We calculated the densities of 18 crystals that contain silicon with MACE-MPA-0 in MACE and list the results below. Unlike the other columns, the mean atomic mass comes from the formula, not from the calculations.

\begin{tabular}{lrrr}
\hline
crystal & structure & density (g/cm³) & mean atomic mass (u) \\
\hline
ZrSiSn2O8 & Cmm2 & 5.8 & 40.4 \\
MgSi2SnO6 & C2/c & 4.0 & 29.5 \\
TaWSi2Ge2 & Amm2 & 10.6 & 94.4 \\
TiSiO4 & P321 & 2.0 & 23.3 \\
Si2PbN4 & Pm & 6.1 & 45.6 \\
Si4Sn5Pb7 & P3m1 & 6.6 & 134.8 \\
Si2Ge3SnPbC & Pmm2 & 5.7 & 76.5 \\
TiSi2 & Cmcm & 4.0 & 34.7 \\
Si5C3 & P3m1 & 3.0 & 22.1 \\
Cu3Si & I4/mmm & 7.6 & 54.7 \\
Co4Si3Ge & R3 & 7.3 & 49.1 \\
Si3GeO8 & P4/mmm & 4.8 & 23.7 \\
TiCoSi & Pnma & 5.7 & 45.0 \\
TiNbSi4 & Amm2 & 4.8 & 42.2 \\
ZrHfSiGeO8 & P2 & 6.6 & 41.5 \\
CrSi & CsCl type & 5.6 & 40.0 \\
SnSiO4 & Fmmm & 2.5 & 35.1 \\
ZrHfSi2S8 & I-4m2 & 3.8 & 48.5 \\
\hline
\end{tabular}

Crystals with a higher mean atomic mass tend to have a higher density as well. Compared with ZrSiSn2O8, ZrHfSi2S8 has a higher mean atomic mass (48.5 u against 40.4 u) but a lower density (3.8 g/cm³ against 5.8 g/cm³), contrary to the trend.

Density is mean atomic mass divided by volume per atom, so the roomier packing of ZrHfSi2S8 (21.4 Å³ per atom, against 11.5 Å³ for ZrSiSn2O8) makes it less dense than ZrSiSn2O8 even though its atoms are heavier. Of the crystals listed, 5 contain germanium. Their density averages 7.0 g/cm³, that of the others 4.7 g/cm³.